### Computed defect formation energy, maximum shift of a host atom and gap between filled and empty levels across lead interstitials

We report the defect formation energy, maximum shift of a host atom and gap between filled and empty levels of 6 lead interstitials, calculated at the PBEsol level with the unnamed plane-wave code.

| crystal | crystal structure | defect | defect formation energy (eV) | max. shift of a host atom (Å) | gap between filled and empty levels (eV) |
|---|---|---|---|---|---|
| Pb7Se2S5 | C2/m | Pb interstitial, cell of 29 atoms | 2.690 | 1.457 | 0.00 |
| Pb7Te5S2 | R-3m | Pb interstitial, cell of 43 atoms | 2.383 | 1.205 | 0.00 |
| Pb4TeSe3 | Cmmm | Pb interstitial, cell of 33 atoms | 2.465 | 1.394 | 0.00 |
| HfTiPb2O6 | Pmm2 | Pb interstitial, cell of 31 atoms | 6.509 | 1.021 | 0.06 |
| Sn2Pb5Se3S4 | Imm2 | Pb interstitial, cell of 29 atoms | 2.264 | 0.982 | 0.16 |
| MgZr2PbS6 | Pmm2 | Pb interstitial, cell of 31 atoms | 0.225 | 0.483 | 0.40 |

- At the two ends of the defect formation energy range sit the Pb interstitial in HfTiPb2O6, with 6.509 eV, and the Pb interstitial in MgZr2PbS6, with 0.225 eV.
- As a general tendency, the maximum shift of a host atom is larger in crystals whose defect formation energy is higher.
- For the Pb interstitial in HfTiPb2O6 and the Pb interstitial in Pb4TeSe3 the pattern is reversed: the Pb interstitial in HfTiPb2O6 leads in defect formation energy (6.509 eV against 2.465 eV), yet its maximum shift of a host atom is smaller (1.021 Å against 1.394 Å).

The defects carry no charge, and their energies are taken relative to the pure elements as the source and sink of atoms.